**Point defects in crystals that contain antimony: calculated distance to the site's neighbours and change in volume per atom**

Calculated values of the distance to the site's neighbours and change in volume per atom are presented for 10 point defects in crystals that contain antimony. The calculations were carried out with VASP at the PBE level.

```
crystal      crystal structure                                                               defect  mean distance to neighbours (Å)  change in volume (%)
Al2In4Sb5As               P3m1                                           Ge-doped, cell of 36 atoms                            2.584                  -1.4
AlGa3Sb4                  P3m1                                           As-doped, cell of 32 atoms                            2.561                  -1.4
InAlSb2                  P-4m2                                            S-doped, cell of 32 atoms                            2.648                  -0.7
Al3GaSb2As2               Fmm2                                           Si-doped, cell of 32 atoms                            2.555                   0.0
Al6Sb2As3P                  Cm                                           Se-doped, cell of 36 atoms                            2.606                   0.2
Ga3In3SbAs5                 Pm                                           Si-doped, cell of 24 atoms                            2.478                   0.2
AlSb                  wurtzite                                           Ge-doped, cell of 36 atoms                            2.759                   0.4
Al2GaInSb4                  Pm                                           Ge-doped, cell of 32 atoms                            2.761                   0.9
RuSb2                     Pnnm  Cu-doped, −2.4% biaxial strain in the (001) plane, cell of 24 atoms                            2.662                   1.9
InSb                  wurtzite                                                             12.5% Pb                            3.014                   2.3
```

On the whole, the data show a positive tendency, with a larger distance to the site's neighbours mostly found alongside a larger change in volume per atom. Comparing Si-doped Ga3In3SbAs5 with Ge-doped Al2In4Sb5As illustrates a departure from the trend. With a change in volume per atom of 0.2 % against -1.4 %, Si-doped Ga3In3SbAs5 might be expected to follow the pattern, yet its distance to the site's neighbours of 2.478 Å is smaller than the 2.584 Å found for Ge-doped Al2In4Sb5As. The mean change in volume per atom is -0.3 % for the 7 crystals that contain aluminium and 1.5 % for all others.